**Computed maximum atomic spin moment and gap between filled and empty levels across vanadium-doped crystals**

Listed below are the maximum atomic spin moment and gap between filled and empty levels of 7 vanadium-doped crystals. The numbers come from calculations with HSE06 as the method and the unnamed code as the code. The structures used here had been relaxed beforehand with a different method, PBEsol.

| crystal | crystal structure | defect | max. spin moment of an atom (μB) | gap between filled and empty levels (eV) |
|---|---|---|---|---|
| LaAlO3 | R-3c | V-doped, cell of 40 atoms | 1.652 | 4.231 |
| MgZnSi2O6 | R3 | V-doped, cell of 40 atoms | 0.798 | 3.257 |
| HfTi3O8 | C222 | V-doped, cell of 36 atoms | 0.787 | 2.765 |
| HfTiO4 | I-4m2 | V-doped, cell of 30 atoms | 0.784 | 2.728 |
| Ti4Bi2O11 | C2/m | V-doped, cell of 34 atoms | 0.760 | 2.691 |
| ZrTiO4 | P2/c | V-doped, cell of 36 atoms | 0.731 | 3.160 |
| SrTiGeO5 | P2_1/c | V-doped, cell of 32 atoms | 0.683 | 1.802 |

Of all crystals in the table, V-doped LaAlO3 has the largest gap between filled and empty levels, at 4.231 eV, and V-doped SrTiGeO5 the smallest, at 1.802 eV. The maximum atomic spin moment and the gap between filled and empty levels move mostly in the same direction: a larger maximum atomic spin moment usually goes with a larger gap between filled and empty levels. V-doped HfTiO4 and V-doped ZrTiO4 go against this tendency: V-doped HfTiO4 has the larger maximum atomic spin moment (0.784 μB against 0.731 μB), yet its gap between filled and empty levels is smaller, 2.728 eV against 3.160 eV.